For 7 crystals of space group P1 I calculated the band gap and formation energy with PBE, running the calculations in CP2K. The table lists the results. Unlike the other columns, the mean atomic mass needs no calculation beyond the formula. The band gaps here come from PBE, and they are usually smaller than what is measured.

```
crystal      band gap (eV)  mean atomic mass (u)  formation energy (eV/atom)
LuYAl6O12             3.85                    31                       −3.01
Sc2GaInN4             1.79                    41                       −0.89
Y2Ga9InN12            1.28                    45                       −0.50
ZnAl6In3              0.00                    57                        0.11
TiGe3As4O2            0.30                    60                       −0.50
AlGa2In3As6           0.00                    80                       −0.32
AlGaIn3Sb5            0.00                   105                       −0.12
```

Most crystals with a larger band gap come out with a lower formation energy.